# Calculated mean nearest-neighbour distance and Debye temperature of crystals of three elements

Using Quantum ESPRESSO 7.5 at the LDA level, I obtained the mean nearest-neighbour distance and Debye temperature for 6 crystals of three elements, as tabulated below.

```
crystal   structure  mean nearest-neighbour distance (Å)  elastic Debye temperature (K)
Hf2CN        P4/mmm                                2.260                         575.68
Zr2CN        P4/mmm                                2.290                         736.42
BaZrO3       I4/mcm                                2.227                         502.49
Sc3Au2Pt      P-3m1                                2.829                         245.51
YPb3S4        Pm-3m                                2.879                         206.32
Hf3TiB8      P6/mmm                                1.993                         800.26
```

In terms of mean nearest-neighbour distance, YPb3S4 (2.879 Å) and Hf3TiB8 (1.993 Å) mark the two ends of the set. Crystals with a higher Debye temperature tend to have a smaller mean nearest-neighbour distance. An exception: Zr2CN has a higher Debye temperature than BaZrO3 (736.42 K against 502.49 K), yet its mean nearest-neighbour distance of 2.290 Å is larger than the 2.227 Å of BaZrO3.